For 10 crystals of space group P-3m1 the maximum zone-centre phonon frequency without LO shift, minimum optical phonon frequency and volume per atom were computed with PBE, using GPAW, and the results are listed below.

\begin{tabular}{lrrr}
\hline
crystal & max. phonon at Γ, no LO shift (cm⁻¹) & min. optical phonon at Γ (cm⁻¹) & volume per atom (Å³) \\
\hline
KLiCu2Te2 & 270 & 27.59 & 23.835 \\
Mg2PbN2 & 450 & 57.18 & 14.884 \\
Al6Cu2Ru & 294 & 84.65 & 16.553 \\
Ta2VC3 & 664 & 99.45 & 10.549 \\
Na3ICl2 & 206 & 55.66 & 26.687 \\
Pb3SeS2 & 220 & 28.76 & 27.933 \\
Si2Ge & 481 & 72.78 & 21.540 \\
Sn3Se2S & 191 & -39.01 & 26.726 \\
BaCaSi4 & 409 & 92.58 & 23.553 \\
RbLiCu2Te2 & 264 & 25.94 & 24.941 \\
\hline
\end{tabular}

In most cases, a crystal whose volume per atom is larger has a maximum zone-centre phonon frequency without LO shift that is lower. Pb3SeS2 and Na3ICl2 are a case where the trend breaks. Although Pb3SeS2 has the larger volume per atom, at 27.933 Å³ versus 26.687 Å³, its maximum zone-centre phonon frequency without LO shift is higher, at 220 cm⁻¹ versus 206 cm⁻¹.

PBE usually gives volumes slightly larger than measured ones, and so densities that are slightly too low. If you see a negative number among the phonon frequencies, read it as an imaginary frequency. That tells you the structure is not stable as it stands.